### Computed band gaps of selected crystals of space group R-3m

For this report I calculated the band gaps of 11 crystals of space group R-3m, using LDA in CP2K, and the results are gathered in the table below. Prior to the calculations reported here, each structure was relaxed with PBE+D3(BJ). The mean atomic mass is fixed by the formula, so it is not one of the calculated results.

```
crystal,band gap (eV),mean atomic mass (u)
MnBi2Te4,0.297,140
MnPbI4,1.365,128
MnBi2Te2Se2,0.355,127
Sb16Te3,0.000,123
NiI2,0.000,104
NiBr2,0.386,73
ZrBrN,1.335,62
Mo2PS2,0.000,57
GaS,1.102,51
ZnGa2S4,0.699,48
V2Mo2O11,0.616,31
```

The mean atomic mass and the band gap do not appear to be related in any obvious way here.